Results of a calculation of maximum zone-centre phonon frequency without LO shift and volume per atom for crystals that contain potassium

For this numerical experiment the maximum zone-centre phonon frequency without LO shift and volume per atom of 14 crystals that contain potassium were calculated with SevenNet-l3i5+D3(BJ), using SevenNet, and the results are collected in the following table.

```
crystal             max. phonon at Γ, no LO shift (cm⁻¹)  volume per atom (Å³)
KPTeH2O3 (Cm)                                       2434                16.182
KN3 (P4/mmm)                                        2201                17.218
KN3 (R-3m)                                          2183                20.749
KZr2AlO6 (Pmmm)                                      895                14.673
KZr2AlO6 (Amm2)                                      846                18.344
KLiNbSbO6 (R3)                                       843                12.090
K4TaSbO6 (P3)                                        786                17.073
KLaTi2O6 (Amm2)                                      740                11.981
K2Li2GeSe4 (Fddd)                                    416                26.079
K2CdCl2F2 (P4/mmm)                                   386                25.490
KNbCl6 (F-43m)                                       360                29.839
K2Na2GeSe4 (Fddd)                                    276                29.962
KNbSe3 (R3m)                                         263                27.177
K2BrCl (R-3m)                                        147                32.950
```

The volume per atom of K2BrCl, 32.950 Å³, is the largest in the set, whereas that of KLaTi2O6, 11.981 Å³, is the smallest. Crystals with a larger volume per atom tend to have a lower maximum zone-centre phonon frequency without LO shift, although the trend is not strict.

One pair that departs from this trend is KN3 (P4/mmm) and KLaTi2O6. Although the volume per atom of KN3 (P4/mmm) is larger (17.218 Å³ compared with 11.981 Å³), its maximum zone-centre phonon frequency without LO shift of 2201 cm⁻¹ is higher than the 740 cm⁻¹ found for KLaTi2O6. A close match in volume per atom between KN3 (P4/mmm) and K4TaSbO6, 17.218 Å³ compared with 17.073 Å³, does not carry over to the maximum zone-centre phonon frequency without LO shift, which is 2201 cm⁻¹ for the former and 786 cm⁻¹ for the latter. For the 6 crystals that contain oxygen, the mean volume per atom is 15.057 Å³, and for all other crystals in the table it is 26.183 Å³.